# Crystals of three elements: effective hole mass, effective electron mass and band gap

The effective hole mass, effective electron mass and band gap of 11 crystals of three elements were calculated with WC, using Quantum ESPRESSO 7.5, and are collected in the table. Structural relaxation had been carried out beforehand with r2SCAN. The mean atomic mass is fixed by the formula and is not an output of the calculations.

```
crystal          structure  mean atomic mass (u)  hole mass (mₑ)  electron mass (mₑ)  band gap (eV)
YAlO3     cubic perovskite                    33            0.73                0.45           2.82
TlPbI3    cubic perovskite                   158            0.12                0.16           1.25
Al4SbAs3              Amm2                    57            0.21                0.13           0.66
AlBN2                  R3m                    16            0.67                0.42           3.10
BeGeAs2              I-42d                    58            0.17                0.31           0.59
NaPbI3    cubic perovskite                   122            0.13                0.16           1.29
Al4As3P               Amm2                    45            0.25                0.30           1.18
ZrHfO4                  Pc                    56            1.88                1.91           3.95
Zr3HfS8              P-4m2                    59            0.37                0.18           0.80
CsPbI3    cubic perovskite                   144            0.14                0.16           1.33
CsPbBr3               Pnma                   116            1.56                0.68           2.78
```

- Of all the entries, ZrHfO4 has the largest effective electron mass, at 1.91 mₑ. The smallest is that of Al4SbAs3, at 0.13 mₑ.
- On the whole, the effective hole mass is larger where the effective electron mass is larger.
- Compare TlPbI3 with Al4SbAs3: the effective electron mass is 0.16 mₑ and 0.13 mₑ respectively, so TlPbI3 has the larger effective electron mass, yet its effective hole mass is smaller (0.12 mₑ against 0.21 mₑ).
- BeGeAs2 and Zr3HfS8 are a further exception. BeGeAs2 has the larger effective electron mass (0.31 mₑ against 0.18 mₑ), yet its effective hole mass of 0.17 mₑ is smaller than that of Zr3HfS8, which is 0.37 mₑ.

With WC, calculated band gaps tend to come out smaller than those measured.